Calculations with PBE in CP2K 2026.2 gave the density of states near the Fermi level and work function of 14 films that contain tungsten. These values are collected in the table. All structures had first been relaxed with PBEsol.

```
crystal	crystal structure	film	DOS within 0.2 eV of the Fermi level (states/eV per atom)	work function (eV)
Ta2Nb3WC6(100)	C2/m	14.1 Å	0.379	4.149
Al12W(001)	Im-3	11.3 Å	0.392	4.045
W3Mo2Si10(100)	C2/m	8.3 Å	0.451	4.511
TiWN2(11-20)	P-6m2	8.5 Å	0.534	4.260
TaWC2(010)	C2/m	4.7 Å	0.539	4.598
Ta2WSi6(001)	C222	13.0 Å	0.591	4.088
W2C(001)	Pbcn	7.8 Å	0.620	3.921
WMo(010)	Pmm2	20.0 Å	0.636	4.803
CoWB(001)	Pnma	9.8 Å	0.637	4.154
AgW3(010)	Cmmm	6.6 Å	0.873	4.714
TaW3(110)	Fm-3m	4.5 Å	0.896	4.523
NiW(110)	P4/mmm	9.4 Å	0.904	4.391
TiW4(100)	C2/m	6.4 Å	1.190	4.376
TiW2(100)	Fmmm	6.3 Å	1.256	3.794
```

Sorting by the density of states near the Fermi level does not sort the work function in any clear way.